## Overview of minimum direct gap and formation energy in crystals that contain molybdenum

This table collects calculated minimum direct gap and formation energy for 9 crystals that contain molybdenum. The calculations used PBEsol and were carried out in VASP.

```
crystal    structure  minimum direct gap (eV)  formation energy (eV/atom)
WMoO6           Cmmm                    0.227                     -2.0706
CsLiMoO4          Cm                    3.997                     -2.0995
HfMoO5          C2/m                    1.860                     -2.6648
ZnCdMo2O8         P2                    2.276                     -1.8298
MoTe3O12        P4/m                    0.841                     -1.1296
WMoO6           Pmma                    0.197                     -2.0671
SrMoSnO6        P312                    2.112                     -2.2024
HfMoO5          I4mm                    0.926                     -2.5301
Na2MoSiO6        R-3                    1.558                     -2.2540
```

Sorting by formation energy does not produce any recognizable order in the minimum direct gap. Despite a similar formation energy of -2.0706 eV/atom for WMoO6 (Cmmm) and -2.0995 eV/atom for CsLiMoO4, the two differ in minimum direct gap: 0.227 eV against 3.997 eV.